Reading a table of lead-doped crystals: maximum gap near the Fermi level and distance to the site's neighbours

Consider the following 13 lead-doped crystals. Their maximum gap near the Fermi level and distance to the site's neighbours were calculated using VASP at the LDA level, and the results are given in the table.

| crystal | crystal structure | defect | max. gap near the Fermi level (eV) | mean distance to neighbours (Å) |
|---|---|---|---|---|
| CaLi6Cl8 | Fm-3m | Pb-doped, cell of 30 atoms | 3.01 | 2.9789 |
| Ba3W2O9 | R-3c | Pb-doped, cell of 28 atoms | 3.31 | 2.8877 |
| LiZnP | half-Heusler | Pb-doped, cell of 48 atoms | 0.99 | 2.6887 |
| Al3AsP2 | Imm2 | Pb-doped, cell of 30 atoms | 1.14 | 2.6781 |
| Ga4AsP3 | P-4m2 | Pb-doped, cell of 32 atoms | 0.43 | 2.6335 |
| SiGe | P-3m1 | Pb-doped, cell of 32 atoms | 0.22 | 2.5697 |
| YScAlN3 | P3m1 | Pb-doped, cell of 24 atoms | 0.32 | 2.4042 |
| ScIn3O6 | R3 | Pb-doped, cell of 40 atoms | 1.40 | 2.3103 |
| AlGa2InO6 | R3 | Pb-doped, cell of 40 atoms | 1.63 | 2.2901 |
| YScGaN3 | P3m1 | Pb-doped, cell of 24 atoms | 0.72 | 2.2792 |
| ScAl5N6 | R3 | Pb-doped, cell of 48 atoms | 2.18 | 2.2454 |
| GaInN2 | P3m1 | Pb-doped, cell of 36 atoms | 0.23 | 2.1849 |
| MgScGaO4 | R3m | Pb-doped, cell of 28 atoms | 1.58 | 2.1544 |

In this table there is no clear relation between the distance to the site's neighbours and the maximum gap near the Fermi level. Looking down the distance to the site's neighbours column, the values run from 2.1544 Å for Pb-doped MgScGaO4 up to 2.9789 Å for Pb-doped CaLi6Cl8. With distances to the site's neighbours of 2.1849 Å and 2.1544 Å, Pb-doped GaInN2 and Pb-doped MgScGaO4 are close in distance to the site's neighbours. Their maximum gaps near the Fermi level, however, are 0.23 eV and 1.58 eV respectively.